Films with (001) faces: surface energy and mean nearest-neighbour distance

Using EAM as implemented in LAMMPS 22 Jul 2025, we obtain the surface energy and mean nearest-neighbour distance of 7 films with (001) faces, shown in the table.

| crystal | crystal structure | film | surface energy (J/m²) | mean nearest-neighbour distance (Å) |
|---|---|---|---|---|
| Nb(001) | bcc | 4.9 Å | 2.40 | 2.7755 |
| ZrNi(001) | Cmcm | 8.0 Å | 2.03 | 2.6237 |
| Zr2Ag(001) | I4/mmm | 12.1 Å | 1.96 | 2.9461 |
| NiPd(001) | Pmmn | 10.8 Å | 1.76 | 2.5456 |
| FeNi2(001) | P2/m | 18.1 Å | 1.72 | 2.4371 |
| Ni2Pd(001) | C2/c | 6.3 Å | 1.56 | 2.5376 |
| Pb(001) | fcc | 12.3 Å | 0.61 | 3.3255 |

Of all crystals listed, Nb(001) shows the highest surface energy, at 2.40 J/m², while Pb(001) shows the lowest, at 0.61 J/m². The surface energy and the mean nearest-neighbour distance show no clear relation in this table.